# Volume per atom, lattice parameter c and lattice parameter b across crystals of space group Aem2 that contain arsenic

Below are calculated values of the volume per atom, lattice parameter c and lattice parameter b for 14 crystals of space group Aem2 that contain arsenic. The method throughout was r2SCAN, run in VASP.

```
crystal       volume per atom (Å³)  c (Å)  b (Å)
CdPbAs2                       30.1  12.41  8.829
CdSnAs2                       28.6  12.13  8.681
MgIn2SnAs4                    28.0  12.16  8.590
Cd2GeSnAs4                    27.1  11.93  8.511
Cd2SiSnAs4                    26.2  11.59  8.498
CuAg2AsS4                     21.0  10.15  8.453
MgZnSn2As4                    26.5  11.94  8.432
CdGeAs2                       25.5  11.56  8.383
GaInAs2                       25.5  11.73  8.325
CdSiAs2                       24.2  11.31  8.221
Zn2GeSnAs4                    24.0  11.54  8.171
Al2Ga2SbAs2P                  23.6  11.46  8.124
ZnGeAs2                       22.7  11.26  8.032
MgGa2SiAs4                    23.1  11.54  7.984
```

On the whole, crystals with a larger volume per atom also have a larger lattice parameter c. The tendency is not without exceptions. It does not hold for CdSiAs2 against MgGa2SiAs4: volume per atom 24.2 Å³ against 23.1 Å³, but lattice parameter c 11.31 Å against 11.54 Å, so the lattice parameter c of CdSiAs2 is smaller. The lattice parameter c climbs steadily down the group in CdSiAs2 11.31 Å, CdGeAs2 11.56 Å, CdSnAs2 12.13 Å, CdPbAs2 12.41 Å, the rest of the formula staying the same. For lattice parameter c, the extremes are CdPbAs2 at 12.41 Å and CuAg2AsS4 at 10.15 Å, the former being the largest and the latter the smallest in the set.